### Calculated density of states near the Fermi level, defect formation energy, maximum shift of a host atom and outward shift of the neighbours for a set of point defects in crystals that contain scandium

For 13 point defects in crystals that contain scandium, the density of states near the Fermi level, defect formation energy, maximum shift of a host atom and outward shift of the neighbours were computed with r2SCAN in VASP. The table shows them.

| crystal | crystal structure | defect | DOS within 0.4 eV of the Fermi level (states/eV per atom) | defect formation energy (eV) | max. shift of a host atom (Å) | mean outward shift of neighbours (Å) |
|---|---|---|---|---|---|---|
| Sc3ZrN4 | Pm-3m | N vacancy (next to 4 Sc and 2 Zr), cell of 31 atoms | 0.16 | 4.526 | 0.1 | 0.08 |
| ScZr2InN4 | R3m | In-on-Zr antisite (site 1 of 2), cell of 32 atoms | 0.16 | 5.367 | 0.0 | 0.00 |
| ScBC | P6_3/mmc | B vacancy, cell of 23 atoms | 0.21 | 2.267 | 0.1 | 0.07 |
| ScAuGe | P6_3mc | Au-on-Sc antisite, cell of 36 atoms | 0.21 | 3.196 | 0.1 | 0.00 |
| ScTaC2 | Pmmn | Sc vacancy, cell of 31 atoms | 0.23 | 7.844 | 0.1 | 0.06 |
| YSc2N3 | P-3m1 | Y vacancy, cell of 23 atoms | 0.36 | 9.184 | 0.1 | 0.14 |
| Sc2BC2 | I4/mmm | C vacancy, cell of 24 atoms | 0.38 | 2.201 | 0.2 | 0.05 |
| ScCd3 | P6_3/mmc | Cd vacancy, cell of 23 atoms | 0.60 | 1.224 | 0.1 | -0.04 |
| CaScPt4 | F-43m | Pt-on-Sc antisite, cell of 24 atoms | 0.62 | 2.476 | 0.2 | -0.02 |
| ScZn | CsCl type | Zn-on-Sc antisite, cell of 32 atoms | 0.71 | 1.735 | 0.1 | -0.06 |
| ScAg | CsCl type | Sc vacancy, cell of 31 atoms | 0.81 | 2.091 | 0.1 | 0.09 |
| ScNi2 | cubic Laves | Sc vacancy, cell of 23 atoms | 0.84 | 0.359 | 0.5 | -0.06 |
| MgSc7 | P-6m2 | Sc vacancy (site 3 of 3), cell of 23 atoms | 1.63 | 1.972 | 0.2 | 0.05 |

Averaged over the 3 crystals that contain nitrogen, the density of states near the Fermi level is 0.23 states/eV per atom, against 0.62 states/eV per atom for the rest. On the whole, the density of states near the Fermi level is lower where the defect formation energy is higher. Not every pair follows the tendency. The Y vacancy in YSc2N3 has a higher defect formation energy than the N vacancy in Sc3ZrN4 (9.184 eV against 4.526 eV), yet its density of states near the Fermi level of 0.36 states/eV per atom is higher than the 0.16 states/eV per atom of the N vacancy in Sc3ZrN4. Defect energies are for neutral defects, with atoms exchanged with the pure elements.